Calculations with PBEsol in SIESTA yielded the volume per atom and minimum optical phonon frequency of 15 crystals that contain silicon, which are listed below.

| crystal | volume per atom (Å³) | min. optical phonon at Γ (cm⁻¹) |
|---|---|---|
| SiGe2Sn (P-4m2) | 25.2 | 67.32 |
| MoSi2 (P6_222) | 13.3 | 192.93 |
| SiSn (Fmmm) | 28.6 | 45.29 |
| SiGe3 (R3m) | 22.5 | 61.02 |
| TiSiO4 (Cmmm) | 9.2 | 98.12 |
| SiGeN2O (Cm) | 12.6 | 208.53 |
| CdCu2SiTe4 (I-42m) | 27.5 | 35.82 |
| CaAl2Si2 (P-3m1) | 20.6 | 124.17 |
| NaSr2SiI (P4mm) | 41.3 | 43.65 |
| MgSiO3 (R-3) | 9.0 | 280.67 |
| HfSiC2 (P-4m2) | 13.1 | 212.69 |
| HfSiGe2 (P-4m2) | 24.5 | -42.88 |
| Si6SnPb (P-42m) | 24.0 | 54.36 |
| CaSi2 (R-3m) | 22.0 | 173.08 |
| BaScSiH (P-6m2) | 21.7 | 137.78 |

The volume per atom tends to be smaller where the minimum optical phonon frequency is higher, although the trend is not strict. One departure from the trend involves MoSi2 and TiSiO4: MoSi2 has the higher minimum optical phonon frequency of the two (192.93 cm⁻¹ versus 98.12 cm⁻¹) but the larger volume per atom (13.3 Å³ versus 9.2 Å³). The minimum optical phonon frequency ranges from -42.88 cm⁻¹ for HfSiGe2 to 280.67 cm⁻¹ for MgSiO3. The mean minimum optical phonon frequency is 195.77 cm⁻¹ for the 3 crystals that contain oxygen and 92.10 cm⁻¹ for the rest of the set. The table reports imaginary phonon frequencies as negative numbers. Where such a value occurs, the corresponding structure is not stable in this form. Whether each of these crystals can actually be prepared lies outside the scope of such calculations, and several of them are known only as hypothetical structures.